Lattice parameter a, band gap and lattice parameter b of crystals of space group P1 that contain silicon: calculated values

Using SIESTA with PBEsol, I calculated the lattice parameter a, band gap and lattice parameter b of 9 crystals of space group P1 that contain silicon, and these are the values. The mean atomic mass is not a calculated result but follows from the formula.

| crystal | a (Å) | mean atomic mass (u) | band gap (eV) | b (Å) |
|---|---|---|---|---|
| Si4Ge6SnPb | 7.095 | 72.84 | 0.0 | 7.1074 |
| ZrHf2Si3N8 | 5.735 | 46.04 | 2.6 | 5.7406 |
| ZnCu2SiSe3S | 5.487 | 61.19 | 1.0 | 5.5051 |
| Ni2PtRuSi2Ge2 | 5.483 | 76.87 | 0.0 | 6.1872 |
| SiGe3N4O2 | 5.052 | 33.40 | 3.1 | 5.4211 |
| Si3GeN4O2 | 4.913 | 24.49 | 4.3 | 5.2904 |
| LuScSiGeO7 | 4.799 | 39.33 | 4.4 | 5.4385 |
| SiGeSnO6 | 4.790 | 35.05 | 2.6 | 5.0504 |
| Co2NiPdSi4 | 4.520 | 49.41 | 0.0 | 4.5189 |

Split by whether they contain oxygen, the crystals give mean band gaps of 3.6 eV (the 4 that do) and 0.7 eV (the rest). As a tendency, the crystals whose mean atomic mass is higher have a smaller band gap. One exception is LuScSiGeO7: its mean atomic mass is higher than that of SiGe3N4O2 (39.33 u against 33.40 u), yet its band gap is larger (4.4 eV against 3.1 eV).